The table lists density of states near the Fermi level, surface energy and work function for 9 films with (001) faces. All values were calculated with PBE in GPAW 26.7.0.

| crystal | crystal structure | film | DOS within 0.2 eV of the Fermi level (states/eV per atom) | surface energy (J/m²) | work function (eV) |
|---|---|---|---|---|---|
| Al4Ni3(001) | C2/m | 13.7 Å | 0.5 | 1.4 | 4.39 |
| CuAgSn(001) | I4/mmm | 19.2 Å | 0.3 | 0.4 | 4.35 |
| BaPtAs(001) | P2_13 | 6.8 Å | 0.3 | 0.6 | 3.33 |
| Fe(001) | bcc | 4.2 Å | 1.2 | 2.5 | 3.81 |
| Ir(001) | fcc | 9.7 Å | 1.1 | 2.8 | 5.57 |
| ZrNi(001) | Cmcm | 10.2 Å | 0.9 | 1.9 | 3.87 |
| Ni2SiGe(001) | P2_1 | 9.4 Å | 0.3 | 0.7 | 4.50 |
| W(001) | bcc | 11.1 Å | 0.9 | 4.0 | 4.10 |
| CoMo2S4(001) | C2/m | 10.8 Å | 0.8 | 1.8 | 5.16 |

The table shows a tendency: a higher surface energy goes mostly with a higher density of states near the Fermi level. Against the trend, W(001) has a higher surface energy than Fe(001), 4.0 J/m² against 2.5 J/m², and a density of states near the Fermi level that is lower, 0.9 states/eV per atom against 1.2 states/eV per atom.